This table reports calculated maximum shift of a host atom and defect formation energy for 9 point defects in crystals that contain boron. The calculations were made with SevenNet-0+D3(BJ) in SevenNet.

```
crystal,crystal structure,defect,max. shift of a host atom (Å),defect formation energy (eV)
BAs,zinc blende,"As vacancy, cell of 53 atoms",0.2,4.4
Al2GaBN4,Aem2,"B-on-Al antisite (site 1 of 2), cell of 32 atoms",0.2,2.3
Ca3BN3,P4/mmm,"N vacancy (5-fold site), cell of 27 atoms",0.1,3.6
LiBO2,I-42d,"H interstitial, cell of 33 atoms",0.3,2.9
Al2Ga3BSb5As,Cm,"B interstitial, cell of 25 atoms",0.8,1.4
BN,wurtzite,"N interstitial, cell of 37 atoms",0.6,8.7
GaBSb2,P-4m2,"Sb interstitial, cell of 33 atoms",1.5,2.4
RbBe2BO3F2,R32,"Be vacancy, cell of 35 atoms",0.4,9.2
BPO4,I-4,"Li interstitial, cell of 31 atoms",0.1,-2.0
```

The 3 crystals that contain gallium have a mean maximum shift of a host atom of 0.8 Å, and the others one of 0.3 Å. No clear trend links the maximum shifts of a host atom in the table to the defect formation energies. I treat the defects as neutral and give their energies for exchange of atoms with the pure elements.